# Band gap, ionisation energy and electron affinity of films that contain arsenic

The table lists the band gap, ionisation energy and electron affinity of 20 films that contain arsenic, as calculated with PBEsol in Quantum ESPRESSO.

| crystal | crystal structure | film | band gap (eV) | ionisation energy (eV) | electron affinity (eV) |
|---|---|---|---|---|---|
| Cd4As2S(11-20) | P3m1 | 4.4 Å | 1.81 | 5.30 | 3.497 |
| Al2Ga2SbAs3(11-20) | R3m | 4.1 Å | 1.55 | 5.31 | 3.755 |
| AlIn2SbAs2(010) | Imm2 | 4.3 Å | 0.98 | 4.78 | 3.800 |
| Ga3AsP2(110) | Cmc2_1 | 7.6 Å | 1.60 | 5.40 | 3.800 |
| GaIn2SbAs2(100) | Imm2 | 8.6 Å | 0.94 | 4.86 | 3.924 |
| Ga2In3SbAs4(100) | Imm2 | 4.2 Å | 0.94 | 4.92 | 3.979 |
| AlIn4AsP4(11-20) | R3m | 8.3 Å | 1.26 | 5.28 | 4.020 |
| In3As2P(11-20) | P3m1 | 8.5 Å | 0.97 | 5.01 | 4.048 |
| AlInAsP(11-20) | R3m | 8.2 Å | 1.23 | 5.34 | 4.112 |
| AlTlAsP(11-20) | P3m1 | 8.2 Å | 1.15 | 5.34 | 4.183 |
| Al2Ga2In2As3P3(100) | – | 8 Å, P at the surface | 1.01 | 5.22 | 4.208 |
| GaAs(110) | – | 10 Å, As at the surface | 0.70 | 4.96 | 4.256 |
| InAs(10-10) | wurtzite | 11.2 Å | 0.57 | 4.87 | 4.308 |
| Cd2AsCl(11-20) | P3m1 | 6.7 Å | 0.99 | 5.32 | 4.325 |
| AlGa3As3P(11-20) | R3m | 9.9 Å | 0.71 | 5.12 | 4.410 |
| GaIn2AsN2(11-20) | P3m1 | 7.2 Å | 0.26 | 4.75 | 4.481 |
| GaIn2As2P(010) | Cm | 6.2 Å | 0.39 | 5.05 | 4.668 |
| GaInAsN(11-20) | P3m1 | 5.6 Å | 0.46 | 5.14 | 4.685 |
| B3AsP2(110) | – | 10 Å, As at the surface | 0.39 | 5.21 | 4.820 |
| Al3Ga3Sb2As3P(010) | Cm | 6.1 Å | 0.21 | 5.16 | 4.947 |

Of all entries, the band gap is largest for Cd4As2S(11-20) (1.81 eV) and smallest for Al3Ga3Sb2As3P(010) (0.21 eV). The band gap is mostly smaller where the electron affinity is larger. This tendency is not followed by AlTlAsP(11-20) and GaIn2SbAs2(100). Although AlTlAsP(11-20) has the larger electron affinity (4.183 eV against 3.924 eV), its band gap is larger (1.15 eV against 0.94 eV).